### Crystals that contain silicon compared by density and effective electron mass

Below are density and effective electron mass of 10 crystals that contain silicon, calculated with PBE using VASP 6.6.1.

```
crystal       structure  density (g/cm³)  electron mass (mₑ)
SiGeO4           Pmn2_1             5.13                0.35
LuInSi2O7            C2             5.45                0.45
HfSi2SnO8            P2             5.90                0.46
Li4Cd2SiGeO8         C2             4.01                0.45
Si3Ge             P-3m1             3.08                0.30
Hf5SiN8            R-3m             9.77                0.33
MgIn2SiO6         P-6m2             5.31                0.18
ZrSi3GeSnN8          Pm             4.45                0.38
SiPbO3              R32             7.79                0.35
Si2Sn2SO7            Cm             4.50                0.32
```

Here the density and the effective electron mass look unrelated. The 4 crystals that contain germanium have a mean density of 4.17 g/cm³, the others 6.45 g/cm³.